Table of density of states near the Fermi level and outward shift of the neighbours for germanium vacancies

This table collects our PBEsol results for the density of states near the Fermi level and outward shift of the neighbours of 13 germanium vacancies. We run all calculations in GPAW.

| crystal | crystal structure | defect | DOS within 0.4 eV of the Fermi level (states/eV per atom) | mean outward shift of neighbours (Å) |
|---|---|---|---|---|
| Si2Ge3C | Imm2 | Ge vacancy (next to 4 Si), cell of 29 atoms | 0.10 | -0.385 |
| Ge2PbC3 | P3m1 | Ge vacancy (site 1 of 2), cell of 23 atoms | 0.16 | 0.251 |
| SiGe5C2 | P3m1 | Ge vacancy (next to 3 Ge and 1 Si), cell of 31 atoms | 0.16 | -0.427 |
| Si4Ge3C | Amm2 | Ge vacancy (site 2 of 2), cell of 31 atoms | 0.19 | -0.534 |
| Si3Ge4Sn | P3m1 | Ge vacancy (next to 1 Ge and 3 Sn), cell of 31 atoms | 0.20 | -0.417 |
| Si3Ge4Pb | P-4m2 | Ge vacancy (next to 4 Si), cell of 31 atoms | 0.21 | -0.637 |
| Ge3Sn | P6_3mc | Ge vacancy (next to 1 Ge and 3 Sn), cell of 31 atoms | 0.22 | -0.403 |
| Ge5Sn3 | R3m | Ge vacancy (site 4 of 5), cell of 31 atoms | 0.23 | -0.511 |
| SiGe2Sn | P3m1 | Ge vacancy (next to 1 Si and 3 Sn), cell of 31 atoms | 0.24 | -0.487 |
| Ge7C | P3m1 | Ge vacancy (site 3 of 7), cell of 31 atoms | 0.24 | -0.463 |
| Si3Ge2C | P3m1 | Ge vacancy (site 1 of 2), cell of 23 atoms | 0.25 | -0.492 |
| Li2CdGe | Heusler | Ge vacancy, cell of 31 atoms | 0.29 | -0.026 |
| Ge | Pm-3m | Ge vacancy, cell of 31 atoms | 0.45 | 0.055 |

We find no clear link between density of states near the Fermi level and outward shift of the neighbours here. The outward shift of the neighbours ranges from -0.637 Å for the Ge vacancy in Si3Ge4Pb to 0.251 Å for the Ge vacancy in Ge2PbC3.